**Results for crystals of space group P422: mean nearest-neighbour distance, lattice parameter c and density**

For 10 crystals of space group P422, mean nearest-neighbour distance, lattice parameter c and density were calculated with r2SCAN using the unnamed code. The results are given below.

| crystal | mean nearest-neighbour distance (Å) | c (Å) | density (g/cm³) |
|---|---|---|---|
| Ta8BC3 | 2.4118 | 4.988 | 15.822 |
| NiPtRh2Pb8 | 2.8968 | 5.813 | 13.069 |
| Ta8B3C | 2.4439 | 4.905 | 15.406 |
| TaWTe8 | 2.8455 | 6.874 | 7.656 |
| In8Ni3Ag | 2.7054 | 5.554 | 8.581 |
| Ta8Ni3Pt | 2.5561 | 4.911 | 15.743 |
| TaWSe8 | 2.6050 | 6.343 | 7.321 |
| Ta8NiPt3 | 2.6231 | 5.081 | 16.970 |
| In8NiAg3 | 2.7935 | 5.608 | 8.425 |
| TaNbSe8 | 2.5657 | 6.443 | 6.563 |

- TaWTe8 has the largest lattice parameter c, at 6.874 Å. Ta8B3C has the smallest, at 4.905 Å.
- Lattice parameter c and density tend to move in opposite directions here. Crystals with a larger lattice parameter c mostly show a lower density.
- Compared with Ta8B3C, Ta8NiPt3 has a larger lattice parameter c (5.081 Å against 4.905 Å) but a higher density (16.970 g/cm³ against 15.406 g/cm³), contrary to the tendency.